This entry records mean nearest-neighbour distance and minimum direct gap of 9 sheets that contain copper. The values were calculated with PBE+D3(BJ), using VASP.

```
crystal             form  mean nearest-neighbour distance (Å)  minimum direct gap (eV)
Cu2WS4      single layer                                 2.26                     1.94
CuSbPCl     single layer                                 2.50                     0.99
CuTeBr          2 layers                                 2.50                     1.02
GaCuBr4         3 layers                                 2.55                     0.35
LiCuBr2         4 layers                                 2.48                     1.98
Cu2TeSe2S2  single layer                                 2.37                     0.27
LiHf2CuSe5  single layer                                 2.56                     0.39
CuI         single layer                                 2.59                     2.08
CuAgI2          2 layers                                 2.71                     1.46
```

Across these crystals, the mean nearest-neighbour distance showed no clear dependence on the minimum direct gap. At the top of the range in mean nearest-neighbour distance stood CuAgI2 with 2.71 Å, and at the bottom Cu2WS4 with 2.26 Å.